# Results on mean nearest-neighbour distance, density and band gap for crystals that contain lithium

Calculations with r2SCAN in VASP 6.6.1 have now been completed for 14 crystals that contain lithium, and the table presents the resulting mean nearest-neighbour distance, density and band gap.

```
crystal     structure  mean nearest-neighbour distance (Å)  density (g/cm³)  band gap (eV)
LiLu2Pt       Heusler                                 2.97           11.398          0.000
LiGa2Pd         Pm-3m                                 2.66            7.210          0.000
LiAlPb2O6      P4/mmm                                 2.24            6.356          0.000
Li2InAg         F-43m                                 2.84            5.596          0.000
LiSbTe2         P-3m1                                 3.05            5.554          0.856
NaLi2Pb       Heusler                                 3.02            4.778          0.000
LiInTe2         I-42d                                 2.78            4.696          1.919
Li8PtO6           R-3                                 1.92            4.560          2.591
Li4Mg2SnPb       R-3m                                 2.88            4.402          0.000
LiZn            Fd-3m                                 2.64            4.227          0.000
Li2TeO4          Cmcm                                 1.87            4.117          2.831
Li2ZrF6         P-31m                                 2.00            3.720          7.419
LiScO2       I4_1/amd                                 2.10            3.420          4.514
Li6VCl8         Fm-3m                                 2.52            2.347          2.586
```

Crystals with a higher density tend to have a smaller band gap, although the relation is not strict. LiSbTe2 and Li4Mg2SnPb form an exception: the higher density belongs to LiSbTe2 (5.554 g/cm³, compared with 4.402 g/cm³), whereas its band gap (0.856 eV) is larger than that of Li4Mg2SnPb (0.000 eV). Among all entries, the density is highest for LiLu2Pt, with 11.398 g/cm³, and lowest for Li6VCl8, with 2.347 g/cm³.